# Calculated surface energy and mean nearest-neighbour distance of films that contain silicon

The table below lists the surface energy and mean nearest-neighbour distance of 13 films that contain silicon, which we calculate with PET-OMat-S in UPET 0.3.1.

| crystal | crystal structure | film | surface energy (J/m²) | mean nearest-neighbour distance (Å) |
|---|---|---|---|---|
| Si7C(100) | C2/m | 3.7 Å | 0.46 | 2.19 |
| CoNiSi(100) | Pmn2_1 | 7.4 Å | 2.24 | 2.29 |
| Ni2SiGe(001) | P2_1 | 13.7 Å | 0.68 | 2.33 |
| CoAuSi2(010) | Pmc2_1 | 12.0 Å | 1.18 | 2.34 |
| NiPdSiGe(100) | Pmn2_1 | 8.4 Å | 1.20 | 2.35 |
| PtRuSiGe(001) | P2_1 | 9.9 Å | 1.35 | 2.40 |
| CrMoSi2(001) | P2_1 | 9.4 Å | 2.14 | 2.41 |
| Ru2SiGe(001) | P2_1 | 14.5 Å | 2.03 | 2.41 |
| TiSi(010) | Pnma | 5.4 Å | 1.86 | 2.46 |
| MoSiGe(010) | P2_1/m | 3.4 Å | 1.72 | 2.47 |
| Ti3Pt3SiGe2(11-20) | P3m1 | 8.4 Å | 1.87 | 2.51 |
| TaSi2(0001) | P6_422 | 4.4 Å | 1.96 | 2.55 |
| BaSi2(11-20) | P-3m1 | 6.1 Å | 0.48 | 2.77 |

In this table, surface energy and mean nearest-neighbour distance show no clear relation. The table places CoNiSi(100) at one end of the surface energy range, with 2.24 J/m², and Si7C(100) at the other, with 0.46 J/m².